This memo covers 13 crystals of space group Cmc2_1. Their band gap and volume per atom come from PBE calculations run in CP2K 2026.2 and are given in the table that follows.

\begin{tabular}{lrr}
\hline
crystal & band gap (eV) & volume per atom (Å³) \\
\hline
TaMo3As4 & 0.000 & 17.1 \\
RuMoN2 & 0.000 & 10.2 \\
PdBi & 0.000 & 22.4 \\
BaCa2Sb2 & 0.319 & 36.9 \\
InB2N3 & 0.644 & 8.6 \\
BaCa2As2 & 0.727 & 31.6 \\
Ti2SeN2 & 0.796 & 19.1 \\
BaCa2P2 & 0.839 & 29.5 \\
Rb2S3 & 1.211 & 32.5 \\
Ti2SN2 & 1.291 & 18.4 \\
Al2InN3 & 2.221 & 12.2 \\
TaBiO4 & 2.437 & 14.3 \\
AlB2N3 & 4.368 & 7.3 \\
\hline
\end{tabular}

The largest volume per atom in the table belongs to BaCa2Sb2, and the smallest volume per atom belongs to AlB2N3. There is no clear connection here between band gap and volume per atom. Take BaCa2P2 29.5 Å³, BaCa2As2 31.6 Å³, BaCa2Sb2 36.9 Å³. Here one element steps down its group each time, and the volume per atom goes up every time. For the 3 crystals that contain calcium, the mean volume per atom comes to 32.7 Å³. For all others it comes to 16.2 Å³.